The densities of crystals that contain calcium

For 8 crystals that contain calcium I calculated the densities with PBE, running the calculations in the unnamed plane-wave code. The results are in the table that follows. The mean atomic mass is given by the formula and does not depend on the calculations.

```json
[
  {"crystal": "Ca2AgF", "structure": "P-3m1", "mean atomic mass (u)": 51.8, "density (g/cm³)": 3.60},
  {"crystal": "CaIr2S4", "structure": "spinel", "mean atomic mass (u)": 79.0, "density (g/cm³)": 6.35},
  {"crystal": "Ca3Zr2N", "structure": "P4/mmm", "mean atomic mass (u)": 52.8, "density (g/cm³)": 2.79},
  {"crystal": "Ca2C", "structure": "P222", "mean atomic mass (u)": 30.7, "density (g/cm³)": 1.60},
  {"crystal": "CaHf7O15", "structure": "P1", "mean atomic mass (u)": 66.5, "density (g/cm³)": 8.83},
  {"crystal": "CaScB2", "structure": "P4mm", "mean atomic mass (u)": 26.7, "density (g/cm³)": 2.98},
  {"crystal": "CaAl2Sb2", "structure": "P-3m1", "mean atomic mass (u)": 67.5, "density (g/cm³)": 4.26},
  {"crystal": "CaBeRh", "structure": "P4/nmm", "mean atomic mass (u)": 50.7, "density (g/cm³)": 4.15}
]
```

As a tendency, the density and the mean atomic mass rise together in this table. Compare CaBeRh with Ca3Zr2N. Although CaBeRh has the higher density, 4.15 g/cm³ against 2.79 g/cm³, its mean atomic mass of 50.7 u is lower than that of Ca3Zr2N, 52.8 u. The volume per atom explains why Ca3Zr2N is less dense than CaBeRh despite its heavier atoms. It is 31.4 Å³ for Ca3Zr2N but only 20.3 Å³ for CaBeRh. I find the highest density for CaHf7O15, 8.83 g/cm³, and the lowest for Ca2C, 1.60 g/cm³.